## Calculated volume per atom, formation energy and maximum atomic spin moment of crystals of space group C2/m

The table contains 10 crystals of space group C2/m. For each crystal it shows the volume per atom, formation energy and maximum atomic spin moment, calculated with PBE+U in VASP 6.6.1.

| crystal | volume per atom (Å³) | formation energy (eV/atom) | max. spin moment of an atom (μB) |
|---|---|---|---|
| Mn4CrO8 | 12.2 | −1.99 | 4.60 |
| TiMn5O8 | 12.0 | −2.32 | 4.50 |
| Rb2Fe2O3F2 | 19.4 | −2.18 | 4.18 |
| Li5MnCo4O10 | 8.4 | −1.83 | 3.80 |
| Ba3Ta2FeO9 | 14.2 | −3.24 | 3.75 |
| HfMn9O20 | 10.1 | −1.98 | 3.19 |
| Na7Cr5O12 | 10.9 | −2.12 | 2.98 |
| CsNa7Co2O6 | 16.6 | −1.49 | 2.56 |
| Ti2Cr2Bi2O11 | 12.2 | −2.40 | 2.35 |
| Ca2VInO6 | 12.3 | −2.69 | 0.00 |

Knowing the maximum atomic spin moment of a crystal in this table does not tell us much about its formation energy. Mn4CrO8 has the largest maximum atomic spin moment, 4.60 μB. Ca2VInO6 has the smallest, 0.00 μB.